The table below lists the lattice parameter a and density of 11 crystals with the zinc-blende structure, calculated with r2SCAN in VASP 6.6.1.

| crystal | a (Å) | density (g/cm³) |
|---|---|---|
| SiC | 4.36 | 3.22 |
| NbC | 4.86 | 6.08 |
| GaP | 5.45 | 4.13 |
| GaAs | 5.67 | 5.28 |
| CuS | 5.16 | 4.61 |
| InP | 5.90 | 4.70 |
| BSb | 5.26 | 6.06 |
| CuO | 4.47 | 5.92 |
| PtSi | 5.39 | 9.46 |
| MnN | 4.23 | 6.05 |
| PtSb | 5.95 | 9.99 |

PtSb has the highest density in the table, 9.99 g/cm³, and SiC the lowest, 3.22 g/cm³. Knowing the lattice parameter a of one of these crystals doesn't tell you much about its density. InP and PtSb have nearly the same lattice parameter a (5.90 Å and 5.95 Å), but clearly different densities: 4.70 g/cm³ against 9.99 g/cm³.